Using PBEsol in the unnamed plane-wave code, we calculated the minimum optical phonon frequency and mean nearest-neighbour distance of 16 crystals of space group Cm that contain selenium, and the results are collected in the table below. The mean atomic mass in the table is not a calculated result, but follows directly from each formula.

```
crystal,min. optical phonon at Γ (cm⁻¹),mean nearest-neighbour distance (Å),mean atomic mass (u)
MgAu2SiSe3S,-39.4,2.3181,89.4
Li2GeSe3,34.5,2.3453,53.9
ZnAlCuSe3,57.0,2.3856,65.5
ZnGaCuSe3,57.3,2.3872,72.6
CaCu2SnSe3S,36.0,2.4034,69.4
ScZnCuSe3,39.0,2.4246,68.5
ZnInCuSe3,52.1,2.4272,80.1
ZnGaAgSe3,34.8,2.4379,80.0
Au2GeSe3,-79.2,2.4729,117.2
ZnHgSe2,19.3,2.4973,106.0
MgZn2Te2Se,32.6,2.5549,81.5
CaMg3Se4,39.7,2.5904,53.6
In3Ag5Se4,-34.1,2.6238,100.0
HgCdSe2,21.4,2.6409,117.7
Cd2PbTe2Se,12.9,2.7704,127.7
Ge2SnTe2Se,45.6,2.7871,99.7
```

The mean atomic mass and the minimum optical phonon frequency pull in opposite directions for most of these crystals, a higher mean atomic mass generally coming with a lower minimum optical phonon frequency. The comparison of ZnInCuSe3 with Li2GeSe3 goes against the trend. With 80.1 u to 53.9 u, ZnInCuSe3 has the higher mean atomic mass, but with 52.1 cm⁻¹ to 34.5 cm⁻¹, its minimum optical phonon frequency is the higher of the two. ZnGaCuSe3 and CaMg3Se4 break the pattern too: ZnGaCuSe3 has the higher mean atomic mass (72.6 u against 53.6 u), yet its minimum optical phonon frequency, at 57.3 cm⁻¹, is higher than that of CaMg3Se4 (39.7 cm⁻¹). Those 5 crystals that contain copper come out at 48.3 cm⁻¹ for the mean minimum optical phonon frequency, and the remaining crystals at 8.0 cm⁻¹. The series ZnAlCuSe3 57.0 cm⁻¹, ZnGaCuSe3 57.3 cm⁻¹, ZnInCuSe3 52.1 cm⁻¹, in which only one element moves down its group, shows no steady trend in the minimum optical phonon frequency. The minimum optical phonon frequency spans the range from −79.2 cm⁻¹ for Au2GeSe3 to 57.3 cm⁻¹ for ZnGaCuSe3. Where the table gives a negative phonon frequency, it is really reporting an imaginary one. The structure in this form is therefore not stable.